Table of shear modulus, mean nearest-neighbour distance, minimum optical phonon frequency and bulk modulus for crystals that contain titanium

For 10 crystals that contain titanium I calculated the shear modulus, mean nearest-neighbour distance, minimum optical phonon frequency and bulk modulus with PET-MAD-S 1.6, running the calculations in UPET 0.3.1. The results are in the table that follows.

| crystal | structure | shear modulus (GPa) | mean nearest-neighbour distance (Å) | min. optical phonon at Γ (cm⁻¹) | bulk modulus (GPa) |
|---|---|---|---|---|---|
| Ti2Al12WMo | I4/mmm | 88.9 | 2.6684 | 91.03 | 115.69 |
| Ti4Cu3Ag | Amm2 | 56.4 | 2.6118 | 89.07 | 124.40 |
| TiVSi2 | Cmmm | 65.5 | 2.5221 | 106.44 | 146.22 |
| TiWSi4 | F222 | 136.1 | 2.5200 | 180.45 | 172.27 |
| TiSi | Pnma | 94.8 | 2.4724 | 163.48 | 137.48 |
| TiTa2NbC4 | P2/m | 163.9 | 2.2103 | 98.29 | 244.58 |
| ZrTiNb2N4 | C2/m | 126.2 | 2.1674 | 59.25 | 243.31 |
| TiNbC | R3m | 33.2 | 2.1338 | 217.66 | 163.38 |
| Ti4VC2N3 | R3m | 159.2 | 2.1062 | 120.90 | 254.91 |
| TiSiC2 | R3m | 99.5 | 1.9242 | 196.11 | 181.41 |

A higher bulk modulus usually goes with a smaller mean nearest-neighbour distance here. Compare TiTa2NbC4 with TiNbC. Although TiTa2NbC4 has the higher bulk modulus, 244.58 GPa against 163.38 GPa, its mean nearest-neighbour distance of 2.2103 Å is larger than that of TiNbC, 2.1338 Å. Averaged over the 3 crystals that contain niobium, the bulk modulus is 217.09 GPa, compared with 161.77 GPa for the remaining crystals.